**Formation energy and volume per atom for a set of crystals that contain mercury**

The table lists formation energy and volume per atom for 13 crystals that contain mercury, calculated with PBEsol in VASP 6.6.1. The mean atomic mass is not a calculated result. It follows from the chemical formula. Whether each of these crystals can actually be made is not established by calculations of this kind, and some are known only on paper.

| crystal | formation energy (eV/atom) | mean atomic mass (u) | volume per atom (Å³) |
|---|---|---|---|
| Mn2NiHg3 (P4/mmm) | 0.261 | 128.39 | 16.40 |
| Zn2Hg2Te3S (Pmm2) | −0.285 | 118.35 | 28.67 |
| Hg7SeS6 (Imm2) | −0.177 | 119.68 | 25.99 |
| VHgPb3P4 (P-43m) | 0.215 | 110.78 | 26.68 |
| ScVHg (I4mm) | 0.061 | 98.83 | 18.25 |
| CdHgTeSe (I-4m2) | −0.306 | 129.89 | 31.45 |
| ZnHg3Te2Se2 (Pm) | −0.221 | 135.04 | 30.03 |
| ZnCd4HgTe3Se3 (Cm) | −0.400 | 111.28 | 30.21 |
| Cd4HgTe5 (P3m1) | −0.322 | 128.82 | 34.35 |
| Ta2CuHgO6 (R32) | −1.946 | 72.20 | 11.85 |
| MgZn2Hg (Heusler) | 0.015 | 88.91 | 17.54 |
| Zr4Ti4Ag3Hg (I4mm) | −0.100 | 90.05 | 18.76 |
| BaHg2Si2Te7 (Pc) | −0.299 | 123.99 | 33.11 |

Crystals with a larger volume per atom tend to have a higher mean atomic mass as well. The tendency does not hold for VHgPb3P4 compared with Mn2NiHg3. With volume per atom values of 26.68 Å³ and 16.40 Å³, their mean atomic masses are 110.78 u and 128.39 u, so the mean atomic mass of VHgPb3P4 is lower. The mean volume per atom is 31.30 Å³ among the 6 crystals that contain tellurium and 19.35 Å³ among the rest.